Crystals of space group Cmc2_1: band gap, mean nearest-neighbour distance and density

This table summarises the band gap, mean nearest-neighbour distance and density of 16 crystals of space group Cmc2_1. The values are not measured but were calculated with PBE+D3(BJ) in VASP 6.6.1.

```
crystal  band gap (eV)  mean nearest-neighbour distance (Å)  density (g/cm³)
WTeC              0.00                               2.2292             10.7
MoTeC             0.00                               2.2058              7.8
HfGeTe4           0.17                               2.7440              7.5
HfSiTe4           0.22                               2.6978              7.2
ZrPbTe4           0.00                               2.8864              7.2
In3BN4            0.26                               1.8568              6.9
ZrTiTe4           0.00                               2.7464              6.8
SnO               1.17                               2.1680              6.4
In2Te5            0.59                               2.8305              6.1
MgSn2O3           1.10                               2.0736              5.1
SeS3              0.00                               2.1493              3.4
Al3BN4            3.73                               1.7280              3.4
AlHO2             5.47                               1.4504              3.1
SiP               1.02                               2.2633              2.5
ScHS2             1.10                               1.9481              2.4
H2O               5.59                               1.0087              1.0
```

In general, the band gap decreases as the mean nearest-neighbour distance increases, although the correspondence is not strict. In2Te5 departs from this trend. Its mean nearest-neighbour distance is larger than that of MoTeC (2.8305 Å against 2.2058 Å), yet its band gap is larger (0.59 eV against 0.00 eV). The mean nearest-neighbour distance ranges from 1.0087 Å for H2O to 2.8864 Å for ZrPbTe4.